Calculated surface energy and mean nearest-neighbour distance of films with (001) faces that contain aluminium

The values in this table are calculated surface energy and mean nearest-neighbour distance for 11 films with (001) faces that contain aluminium, obtained with EAM as implemented in LAMMPS.

| crystal | crystal structure | film | surface energy (J/m²) | mean nearest-neighbour distance (Å) |
|---|---|---|---|---|
| MgAl(001) | P2/m | 7.6 Å | 0.6 | 2.884 |
| TiAl2(001) | I4_1/amd | 12.2 Å | 1.1 | 2.816 |
| Al3Ag(001) | C2/m | 9.6 Å | 1.0 | 2.813 |
| Al2CuAg2(001) | C2/m | 13.9 Å | 1.2 | 2.760 |
| Al4Cu(001) | Immm | 14.0 Å | 1.0 | 2.654 |
| Al2Cu(001) | Immm | 4.1 Å | 1.2 | 2.612 |
| Al2Cu2Pt(001) | C2/m | 8.9 Å | 1.7 | 2.581 |
| AlCu5(001) | P2/m | 6.3 Å | 1.3 | 2.547 |
| AlCu(001) | Pmmn | 20.7 Å | 1.2 | 2.512 |
| Al2Cu3(001) | C2/m | 4.2 Å | 1.5 | 2.481 |
| Al4Ni3(001) | C2/m | 13.6 Å | 1.6 | 2.393 |

Of all entries, MgAl(001) has the largest mean nearest-neighbour distance (2.884 Å) and Al4Ni3(001) the smallest (2.393 Å). Crystals with a larger mean nearest-neighbour distance mostly have a lower surface energy. Al2Cu2Pt(001) departs from this pattern relative to AlCu(001). Its mean nearest-neighbour distance is larger, 2.581 Å against 2.512 Å, while its surface energy is higher, 1.7 J/m² against 1.2 J/m².